### Calculated formation energy and density of states near the Fermi level of crystals that contain strontium

For 8 crystals that contain strontium, the formation energy and density of states near the Fermi level were calculated with LDA, using Quantum ESPRESSO 7.5. The values are collected below. The column for mean atomic mass is taken from the formula alone.

```
crystal	structure	formation energy (eV/atom)	DOS within 0.2 eV of the Fermi level (states/eV per atom)	mean atomic mass (u)
SrNbO3	P4/mbm	-3.2536	0.2	45.7
SrCaVO4	I4mm	-3.1781	0.3	34.7
Sr2NbMoO6	P4/mmm	-3.0485	0.2	46.0
Sr2NbSnO6	P4/mmm	-2.8362	0.4	48.3
BaSrRu2O6	Imm2	-2.1441	0.8	52.3
SrPd2O6	P-31m	-1.1247	1.1	44.1
SrIrAs	P6_3/mmc	-0.6741	0.8	118.3
SrAg2Sn2	I4/mmm	-0.4152	0.3	108.2
```

No crystal here has a formation energy above that of SrAg2Sn2, which is -0.4152 eV/atom, and none has one below that of SrNbO3, which is -3.2536 eV/atom. Sorting by formation energy roughly sorts by mean atomic mass as well, in the same direction.

SrPd2O6 and Sr2NbMoO6 go the other way. Although the formation energy of SrPd2O6 is higher (-1.1247 eV/atom versus -3.0485 eV/atom), its mean atomic mass of 44.1 u is lower than the 46.0 u found for Sr2NbMoO6. The mean formation energy is -3.0461 eV/atom for the 3 crystals that contain niobium and -1.5072 eV/atom for those that do not.